Below are calculated ionisation energy and band gap for 12 films that contain oxygen. The calculations used PBEsol and ran in the unnamed code.

<table>
<tr><th>crystal</th><th>crystal structure</th><th>film</th><th>ionisation energy (eV)</th><th>band gap (eV)</th></tr>
<tr><td>YPO4(110)</td><td>I4_1/amd</td><td>9.7 Å</td><td>7.4</td><td>4.87</td></tr>
<tr><td>SiO2(0001)</td><td>P3_221</td><td>9.1 Å</td><td>8.4</td><td>3.71</td></tr>
<tr><td>GeO2(0001)</td><td>P3_121</td><td>9.5 Å</td><td>8.2</td><td>3.52</td></tr>
<tr><td>ZrO2(010)</td><td>Pca2_1</td><td>15.2 Å</td><td>7.1</td><td>3.40</td></tr>
<tr><td>TiGeO4(100)</td><td>Cmmm</td><td>6.4 Å</td><td>7.8</td><td>2.63</td></tr>
<tr><td>Ba2LaTaO6(010)</td><td>C2/m</td><td>12.1 Å</td><td>5.0</td><td>2.57</td></tr>
<tr><td>Zr5Ti5S2O18(100)</td><td>–</td><td>10 Å, S at the surface</td><td>7.2</td><td>2.35</td></tr>
<tr><td>Ba2Cu2O3(100)</td><td>C2/m</td><td>19.4 Å</td><td>3.4</td><td>1.72</td></tr>
<tr><td>Th5Si5Se4O16(110)</td><td>–</td><td>13 Å, Se at the surface</td><td>5.5</td><td>1.57</td></tr>
<tr><td>K2O(110)</td><td>antifluorite</td><td>4.5 Å</td><td>2.3</td><td>1.01</td></tr>
<tr><td>Ag2CO3(001)</td><td>P2_1/m</td><td>14.8 Å</td><td>6.2</td><td>0.81</td></tr>
<tr><td>ScIn2Cu3O6(010)</td><td>C2/m</td><td>4.9 Å</td><td>4.6</td><td>0.77</td></tr>
</table>

As a rule, the band gap goes up with the ionisation energy. It is a tendency, not a law. The tendency does not hold for Ag2CO3(001) and Ba2Cu2O3(100). With 6.2 eV against 3.4 eV, Ag2CO3(001) has the higher ionisation energy, but with 0.81 eV against 1.72 eV, its band gap is smaller. Likewise, compare GeO2(0001) with YPO4(110). The ionisation energy is 8.2 eV for GeO2(0001) and 7.4 eV for YPO4(110). The band gap is 3.52 eV for GeO2(0001) and 4.87 eV for YPO4(110). Here the crystal with the higher ionisation energy has the band gap that is smaller.